### Young's modulus, formation energy, lattice parameter a and elastic constant C11 in crystals with the rock-salt structure

Calculated with WC in Quantum ESPRESSO: Young's modulus, formation energy, lattice parameter a and elastic constant C11 of 9 crystals with the rock-salt structure.

<table>
<tr><th>crystal</th><th>Young's modulus (GPa)</th><th>formation energy (eV/atom)</th><th>a (Å)</th><th>C11 (GPa)</th></tr>
<tr><td>InN</td><td>260</td><td>0.1419</td><td>4.6494</td><td>283.6</td></tr>
<tr><td>ScS</td><td>152</td><td>-2.0235</td><td>5.1552</td><td>270.6</td></tr>
<tr><td>GeSe</td><td>120</td><td>-0.2497</td><td>5.5689</td><td>188.2</td></tr>
<tr><td>NbC</td><td>519</td><td>-0.6383</td><td>4.4597</td><td>701.0</td></tr>
<tr><td>ScN</td><td>397</td><td>-2.1207</td><td>4.4717</td><td>428.6</td></tr>
<tr><td>LaS</td><td>112</td><td>-2.2447</td><td>5.8204</td><td>219.4</td></tr>
<tr><td>TaC</td><td>550</td><td>-0.6883</td><td>4.4491</td><td>752.4</td></tr>
<tr><td>GaN</td><td>374</td><td>-0.1422</td><td>4.2314</td><td>351.8</td></tr>
<tr><td>TiN</td><td>491</td><td>-1.9456</td><td>4.2124</td><td>638.8</td></tr>
</table>

TaC has the highest Young's modulus in the table, 550 GPa. LaS has the lowest, 112 GPa. As a rule, where the Young's modulus is higher, the elastic constant C11 is higher too. GeSe and LaS go against this. GeSe has the higher Young's modulus (120 GPa against 112 GPa), yet its elastic constant C11 is lower: 188.2 GPa against 219.4 GPa.